## Films that contain germanium: ionisation energy, electron affinity and minimum direct gap

For 13 films that contain germanium, the ionisation energy, electron affinity and minimum direct gap were computed at the PBEsol level with VASP. The table gives the results. All crystals entered the calculations in structures previously relaxed with PBE.

| crystal | crystal structure | film | ionisation energy (eV) | electron affinity (eV) | minimum direct gap (eV) |
|---|---|---|---|---|---|
| GeSnO4(010) | Cmmm | 13.3 Å | 7.5 | 6.7 | 0.848 |
| Ge2SnN4(010) | P2_1/m | 6.4 Å | 6.0 | 5.5 | 0.568 |
| SiGeO4(010) | Cc | 13.3 Å | 7.5 | 4.9 | 2.657 |
| ZnGeP2(110) | I-42d | 7.8 Å | 5.3 | 4.7 | 1.057 |
| ZnGeN2(010) | Pna2_1 | 16.2 Å | 6.0 | 4.5 | 1.502 |
| Si5Ge2C(100) | I-4 | 10.5 Å | 4.9 | 4.5 | 0.421 |
| SiGeN2O(010) | Cc | 11.4 Å | 6.6 | 4.3 | 2.358 |
| GeSn2Te2Se(11-20) | P3m1 | 6.5 Å | 4.8 | 4.3 | 0.794 |
| GeSn(110) | zinc blende | 6.6 Å, H-capped | 4.6 | 3.8 | 0.981 |
| SiGe2Sn(110) | I-42d | 8.3 Å, H-capped | 4.6 | 3.6 | 1.103 |
| GeSnN2(010) | Ima2 | 7.8 Å | 4.7 | 3.6 | 1.847 |
| Si3Ge(001) | Cmcm | 5.9 Å, H-capped | 4.8 | 3.4 | 1.421 |
| SiGe(11-20) | wurtzite | 3.9 Å, H-capped | 5.5 | 2.6 | 3.120 |

At the top of the electron affinity range stands GeSnO4(010) with 6.7 eV. At the bottom stands SiGe(11-20) with 2.6 eV. The electron affinity and the ionisation energy tend to move together. Where the electron affinity is larger, the ionisation energy is mostly higher too. Compare GeSn(110) and SiGe(11-20): the electron affinity is 3.8 eV for GeSn(110) and 2.6 eV for SiGe(11-20), while the ionisation energy is 4.6 eV and 5.5 eV. Against the tendency, the ionisation energy of GeSn(110) is lower.